### Maximum zone-centre phonon frequency without LO shift and band gap across a set of crystals that contain gallium

For 10 crystals that contain gallium, the table gives the maximum zone-centre phonon frequency without LO shift and band gap obtained from r2SCAN calculations in VASP 6.6.1.

| crystal | structure | max. phonon at Γ, no LO shift (cm⁻¹) | band gap (eV) |
|---|---|---|---|
| ScAl2GaN4 | P-42m | 717.93 | 3.470 |
| Al2Ga3InN6 | P-4m2 | 792.11 | 1.890 |
| GaAs | rock salt | 112.87 | 0.000 |
| Ga3InP4 | P-43m | 368.29 | 1.602 |
| BaGa2H2 | P-3m1 | 1478.44 | 0.000 |
| Al2Ga2SbN3 | Pm | 836.28 | 0.000 |
| Sc4GaN5 | I4/m | 584.80 | 0.958 |
| Ga3Sb2As | I-4m2 | 244.16 | 0.284 |
| Y2ScGaN4 | P4mm | 766.22 | 0.808 |
| GaBSbAs | R3m | 611.07 | 0.880 |

Of the entries, 3 contain aluminium, and their mean band gap is 1.787 eV, compared with 0.647 eV for the remaining crystals. Across this set, the maximum zone-centre phonon frequency without LO shift does not follow the band gap in any clear way.